Minimum optical phonon frequency, minimum direct gap, mean nearest-neighbour distance and maximum zone-centre phonon frequency without LO shift for crystals of four elements

Listed below are 10 crystals of four elements with their minimum optical phonon frequency, minimum direct gap, mean nearest-neighbour distance and maximum zone-centre phonon frequency without LO shift. All values were calculated with revPBE+D3(BJ), using CP2K.

```
crystal    structure  min. optical phonon at Γ (cm⁻¹)  minimum direct gap (eV)  mean nearest-neighbour distance (Å)  max. phonon at Γ, no LO shift (cm⁻¹)
AlGaIn2O6      P-6m2                               90                     2.04                                 1.97                                 730.2
LuAl2GaO6         R3                              148                     4.03                                 1.92                                 703.8
Al2GaInO6         R3                              157                     3.29                                 1.91                                 697.2
Ag5PS4I2        Amm2                              -28                     1.40                                 2.38                                 517.2
AlInAsP         P3m1                               58                     0.86                                 2.46                                 398.3
SnPbAsP          R3m                               31                     0.71                                 2.59                                 365.0
SnPbSbP          R3m                               27                     0.90                                 2.64                                 356.2
AlInSbAs          Pm                               49                     0.25                                 2.56                                 348.5
SrHgPBr         Pmm2                               46                     1.05                                 2.77                                 319.9
Cd2HgSe2S      I-4m2                               17                     0.24                                 2.60                                 258.1
```

Of the crystals listed, SrHgPBr has the largest mean nearest-neighbour distance (2.77 Å). The smallest belongs to Al2GaInO6 (1.91 Å). Broadly, as the mean nearest-neighbour distance rises here, the maximum zone-centre phonon frequency without LO shift falls. AlGaIn2O6 and Al2GaInO6 are an exception. The mean nearest-neighbour distance of AlGaIn2O6, 1.97 Å, exceeds that of Al2GaInO6, 1.91 Å, yet the maximum zone-centre phonon frequency without LO shift of AlGaIn2O6 is higher: 730.2 cm⁻¹ against 697.2 cm⁻¹. A negative frequency here stands for an imaginary mode. Its presence means the structure is unstable as given.